A table of ionisation energy and band gap for films with (101) faces

Here are the ionisation energy and band gap I calculated for 11 films with (101) faces, using HSE06@PBE as implemented in GPAW. Before these calculations, the structures were relaxed with r2SCAN.

\begin{tabular}{lrrrr}
\hline
crystal & crystal structure & film & ionisation energy (eV) & band gap (eV) \\
\hline
SiGe2(101) & I4\_1/amd & 7.7 Å, H-capped & 4.875 & 1.91 \\
RbInTe2(101) & I4/mcm & 5.6 Å & 4.925 & 2.60 \\
InTlTe2(101) & I4/mcm & 10.9 Å & 5.165 & 1.36 \\
ZnIn2Se4(101) & I-42m & 10.2 Å & 6.404 & 1.92 \\
ZnGa2S4(101) & I-42m & 4.7 Å & 7.105 & 3.34 \\
MgF2(101) & rutile & 5.2 Å & 10.273 & 8.31 \\
Bi2SeO2(101) & I4/mmm & 3.7 Å & 5.602 & 2.37 \\
GeO2(101) & rutile & 12.1 Å & 8.647 & 3.63 \\
TlS(101) & I4/mcm & 7.7 Å & 5.519 & 2.06 \\
NaReO4(101) & I4\_1/a & 9.8 Å & 8.245 & 5.43 \\
Na4SeS(101) & P4/mmm & 15.3 Å & 4.667 & 3.11 \\
\hline
\end{tabular}

The ionisation energy and the band gap broadly go together here, so that a higher ionisation energy usually comes with a larger band gap. ZnIn2Se4(101) and Na4SeS(101) go against the trend. With an ionisation energy of 6.404 eV, ZnIn2Se4(101) lies above Na4SeS(101) at 4.667 eV, while its band gap is smaller, at 1.92 eV against 3.11 eV. The highest ionisation energy belongs to MgF2(101) and the lowest ionisation energy belongs to Na4SeS(101), with values of 10.273 eV and 4.667 eV.